The table covers 8 crystals of three elements. Each row gives density of states near the Fermi level and mean nearest-neighbour distance as calculated with PBEsol, using the unnamed code.

```
crystal,DOS within 0.2 eV of the Fermi level (states/eV per atom),mean nearest-neighbour distance (Å)
CrWSi4 (C2/m),0.127,2.5240
CaCuAs (P6_3/mmc),0.145,2.6181
ThCu2Sn2 (P4/nmm),0.294,2.6923
SrZn2Ag (P4/mmm),0.529,2.8271
TiZnPt2 (Heusler),0.680,2.6739
InPd6Sn (Fm-3m),0.632,2.8081
TiNb2Si6 (C222),0.256,2.5581
Ni3Au3Sn2 (R-3m),0.464,2.5819
```

The density of states near the Fermi level and the mean nearest-neighbour distance mostly go together. A higher density of states near the Fermi level usually comes with a larger mean nearest-neighbour distance. TiZnPt2 and SrZn2Ag go against this: TiZnPt2 has the higher density of states near the Fermi level (0.680 states/eV per atom against 0.529 states/eV per atom), yet its mean nearest-neighbour distance is smaller, 2.6739 Å against 2.8271 Å. The density of states near the Fermi level is highest for TiZnPt2, at 0.680 states/eV per atom, and lowest for CrWSi4, at 0.127 states/eV per atom.